# A table of volumes per atom for crystals of two elements

Using VASP 6.6.1 with vdW-DF2, the volumes per atom were calculated for 16 crystals of two elements, and the table below gives the values. The mean atomic mass follows from the chemical formula alone and is not a result of the calculations.

\begin{tabular}{lrr}
\hline
crystal & volume per atom (Å³) & mean atomic mass (u) \\
\hline
BN (R3m) & 9.44 & 12.4 \\
WC (WC type) & 11.15 & 97.9 \\
HfC (rock salt) & 13.20 & 95.3 \\
AlRu (CsCl type) & 14.28 & 64.0 \\
NbRh (P4/mmm) & 17.00 & 97.9 \\
NbIr (P4/mmm) & 17.23 & 142.6 \\
ScF3 (ReO3 type) & 17.25 & 25.5 \\
ScAl3 (Cu3Au type) & 17.71 & 31.5 \\
TaF3 (ReO3 type) & 18.38 & 59.5 \\
GaF (zinc blende) & 23.81 & 44.4 \\
BeTe (zinc blende) & 24.10 & 68.3 \\
CdS (wurtzite) & 28.10 & 72.2 \\
CaCl2 (rutile) & 29.59 & 37.0 \\
BaS (rock salt) & 35.29 & 84.7 \\
SrCd (CsCl type) & 35.97 & 100.0 \\
LaBi (rock salt) & 40.10 & 173.9 \\
\hline
\end{tabular}

Among these crystals, the largest volume per atom belongs to LaBi (40.10 Å³) and the smallest volume per atom to BN (9.44 Å³). Comparing volume per atom with mean atomic mass across the table reveals no clear pattern. For NbIr, the volume per atom is 17.23 Å³ and the mean atomic mass is 142.6 u. For ScF3, the volume per atom is nearly the same at 17.25 Å³, while the mean atomic mass is clearly different at 25.5 u.